This table covers 15 crystals that contain niobium. Its columns hold the formation energy and Fermi velocity, which we obtain from PBE calculations in VASP.

\begin{tabular}{lrrr}
\hline
crystal & structure & formation energy (eV/atom) & mean Fermi velocity (×10⁵ m/s) \\
\hline
ScNbTe2 & P-3m1 & -0.609 & 2.63 \\
HfNb & P2\_1/m & 0.062 & 2.83 \\
NbCoSi2 & Pmmm & -0.291 & 3.04 \\
ZrHf2Nb & Pmm2 & 0.115 & 3.06 \\
TaNbBiAs & Imm2 & -0.048 & 3.78 \\
NbRuN & P3m1 & -0.157 & 4.09 \\
NbMn & R-3m & 0.276 & 4.45 \\
TiNbMo2 & Heusler & -0.089 & 4.76 \\
NbVSi2 & Pmmm & -0.298 & 4.89 \\
NbMoCN & R3m & -0.461 & 5.19 \\
TaNbRe2 & P2/m & -0.178 & 6.26 \\
ZrNbC2 & P4/mmm & -0.763 & 6.65 \\
NbGe2 & I4/mmm & -0.274 & 7.10 \\
TaNbSi2 & Cmmm & -0.283 & 7.36 \\
NbW3 & P2/m & -0.062 & 7.60 \\
\hline
\end{tabular}

The formation energy does not follow the Fermi velocity in any clear way across these crystals. The Fermi velocity ranges from 2.63 ×10⁵ m/s for ScNbTe2 to 7.60 ×10⁵ m/s for NbW3.